Listed below are 12 crystals of four elements. Their density and volume per atom were calculated in SevenNet 0.13.0 with SevenNet-l3i5+D3(BJ). Mean atomic mass comes from the formula alone.

| crystal | density (g/cm³) | volume per atom (Å³) | mean atomic mass (u) |
|---|---|---|---|
| YScSi2O7 (C2) | 3.7 | 12.3 | 27.5 |
| YSc3AlN5 (Imm2) | 4.7 | 11.4 | 32.1 |
| CdCu2SnS4 (I-42m) | 4.8 | 20.9 | 60.8 |
| Zn4CdSe4S (Imm2) | 5.2 | 23.2 | 72.2 |
| ZrHf2TiS8 (I-42m) | 5.3 | 19.8 | 62.7 |
| NaLaZr2O6 (I-42m) | 5.3 | 13.7 | 44.0 |
| Ga2In2TeSe3 (P3m1) | 5.4 | 28.5 | 91.7 |
| NaMg2Ta3O10 (P4/mmm) | 5.7 | 14.0 | 48.4 |
| NaLiTa2O6 (R32) | 7.1 | 11.4 | 48.8 |
| BiAsTeSe2 (R3m) | 7.2 | 26.3 | 113.9 |
| LaLuMgO4 (Aem2) | 7.5 | 12.8 | 57.5 |
| LuBiS2O (P4/nmm) | 7.5 | 20.6 | 92.8 |

On the whole, the higher the mean atomic mass, the larger the volume per atom. Against the trend, NaLiTa2O6 has a higher mean atomic mass than NaLaZr2O6, 48.8 u against 44.0 u, while its volume per atom of 11.4 Å³ is smaller than the 13.7 Å³ of NaLaZr2O6. Despite close mean atomic mass values of 91.7 u and 92.8 u, Ga2In2TeSe3 and LuBiS2O differ clearly in volume per atom: 28.5 Å³ and 20.6 Å³. The 3 crystals that contain selenium have a mean volume per atom of 26.0 Å³, the others 15.2 Å³.